Calculated maximum atomic spin moments for crystals of four elements

This table lists the maximum atomic spin moments of 18 crystals of four elements. The values were calculated with LDA in Quantum ESPRESSO 7.5. A relaxation with PBEsol was done first. The calculations here use the resulting structures. The mean atomic mass follows from the formula alone. No calculation was needed for it.

```
crystal	structure	max. spin moment of an atom (μB)	mean atomic mass (u)
Co2NiCuPt2	Pmm2	1.860	105.0
LaCoCuGe2	I-4m2	0.669	81.3
Fe9NiPdPt	Pm	2.683	71.9
MnFeNi9Pt	P4mm	2.952	69.5
VMnAs2Br2	Pm	2.653	69.3
Mn3Pd3AsP2	P-6	3.014	69.0
Fe4Co2NiPd	P4mm	2.762	63.3
AlCoCuRu	P4mm	1.009	62.6
Ba2CoWO6	Fm-3m	2.526	61.3
Ba2NiWO6	Fm-3m	1.565	61.3
Ba2LaRuO6	R-3	1.426	61.1
SrLa2FeO6	R-3	1.617	51.7
Mn2FeCo3P3	Amm2	2.417	48.4
Fe2Ni3IrB6	Amm2	0.965	45.4
AlFeAs2O6	R3m	3.651	32.9
Cr2CoNiO8	C2/m	1.131	29.1
LiMg2Mn3O8	R3m	2.192	24.9
Li2FeCoO4	C2/m	0.948	24.1
```

The maximum atomic spin moment ranges from 0.669 μB for LaCoCuGe2 to 3.651 μB for AlFeAs2O6. Knowing the maximum atomic spin moment of a crystal in this table does not help much to guess its mean atomic mass. A mean maximum atomic spin moment of 3.106 μB is found for the 3 crystals that contain arsenic. The remaining crystals give a mean of 1.781 μB.